The table below covers 13 crystals that contain tantalum. The mean nearest-neighbour distance, shear modulus, Debye temperature and Poisson's ratio in it were calculated with PET-OMAD-S, using UPET.

```
crystal      structure  mean nearest-neighbour distance (Å)  shear modulus (GPa)  elastic Debye temperature (K)  Poisson's ratio
TiTaRu2        Heusler                                2.681                 76.7                          343.5             0.35
TaV2       cubic Laves                                2.635                 48.6                          292.4             0.38
Ta4AsP3             C2                                2.517                104.4                          394.6             0.28
Ti3Ta3Si4         Amm2                                2.495                112.6                          477.7             0.23
TaWMoP3            P-6                                2.458                114.4                          447.8             0.28
Ta4BC           P4/nbm                                2.426                146.2                          427.0             0.26
TaWMoN3           P3m1                                2.172                147.3                          504.6             0.31
HfTaVC3           Imm2                                2.166                157.6                          553.8             0.25
Ta2NbW3C5           P1                                2.160                169.0                          508.0             0.27
TaNbN             P3m1                                2.156                 88.7                          383.5             0.34
Ta2NbMoC2         P3m1                                2.154                 95.7                          398.0             0.32
TaV5N6           P-62m                                2.036                191.8                          773.6             0.25
TiTaN2             P-6                                2.030                151.5                          586.9             0.26
```

There's a tendency here in the other direction. Where the mean nearest-neighbour distance is larger, the Debye temperature is usually lower. Against the trend, Ti3Ta3Si4 has a larger mean nearest-neighbour distance than TaNbN, 2.495 Å against 2.156 Å, and a Debye temperature that is higher, 477.7 K against 383.5 K. The mean nearest-neighbour distance spans from 2.030 Å for TiTaN2 up to 2.681 Å for TiTaRu2.

Some of these crystals exist only on paper, and calculations like these cannot tell us which of them can be made.